## Mean nearest-neighbour distance and surface energy of films that contain strontium

Below are the mean nearest-neighbour distance and surface energy of 12 films that contain strontium. The calculations used PBEsol as implemented in Quantum ESPRESSO 7.5.

```
crystal,crystal structure,film,mean nearest-neighbour distance (Å),surface energy (J/m²)
SrB6(311),Pm-3m,5.0 Å,1.8297,2.420
SrVN2(010),P2_1/c,11.0 Å,1.9618,1.524
SrZrO3(001),Pnma,8.6 Å,2.1113,1.240
SrLi4N2(110),I4_1/amd,5.4 Å,1.9687,1.175
SrRuO3(001),Pnma,5.5 Å,2.0191,1.142
SrPd2Ge2(100),I4/mmm,6.5 Å,2.6063,1.041
SrZnCuGe2(100),I-4m2,8.5 Å,2.5913,1.029
Sr4Sb2O(100),I4/mmm,7.4 Å,2.8239,0.845
Sr4CoCuN4(100),C2/m,18.6 Å,2.0779,0.675
Sr3AlN3(0001),P6_3/m,10.7 Å,2.1492,0.582
BaSr(010),Cmmm,16.8 Å,4.0920,0.387
Rb5Sr2Bi3(100),I4/mmm,11.7 Å,3.5492,0.294
```

The mean nearest-neighbour distance ranges from 1.8297 Å for SrB6(311) to 4.0920 Å for BaSr(010). Crystals with a higher surface energy mostly have a smaller mean nearest-neighbour distance. SrPd2Ge2(100) and Sr4CoCuN4(100) go against this tendency. SrPd2Ge2(100) has the higher surface energy (1.041 J/m² against 0.675 J/m²), yet its mean nearest-neighbour distance is larger: 2.6063 Å against 2.0779 Å.